**Crystals that contain nitrogen and their calculated Poisson's ratio and isotopically pure lattice thermal conductivity at 300 K**

We take 7 crystals that contain nitrogen and compare their Poisson's ratio and isotopically pure lattice thermal conductivity at 300 K, calculated with PET-OMat-S+D3(BJ) using UPET.

| crystal | structure | Poisson's ratio | lattice thermal conductivity at 300 K, single isotopes (W/(m K)) |
|---|---|---|---|
| BN | zinc blende | 0.1352 | 1656.2 |
| AlN | NiAs type | 0.1984 | 52.3 |
| AlN | zinc blende | 0.2366 | 321.4 |
| ScInN2 | R-3m | 0.2443 | 9.7 |
| Al2InP2N | Imm2 | 0.2854 | 25.5 |
| YInN2 | P-4m2 | 0.3758 | 41.2 |
| YGaN2 | P-4m2 | 0.3824 | 24.0 |

Looking at Poisson's ratio, the range runs from 0.1352 for BN up to 0.3824 for YGaN2. Poisson's ratio and isotopically pure lattice thermal conductivity at 300 K roughly move against each other: where the Poisson's ratio is higher, the isotopically pure lattice thermal conductivity at 300 K is mostly lower. Take YInN2 and ScInN2: the Poisson's ratio is higher for YInN2 (0.3758 against 0.2443), but the isotopically pure lattice thermal conductivity at 300 K is higher (41.2 W/(m K) against 9.7 W/(m K)).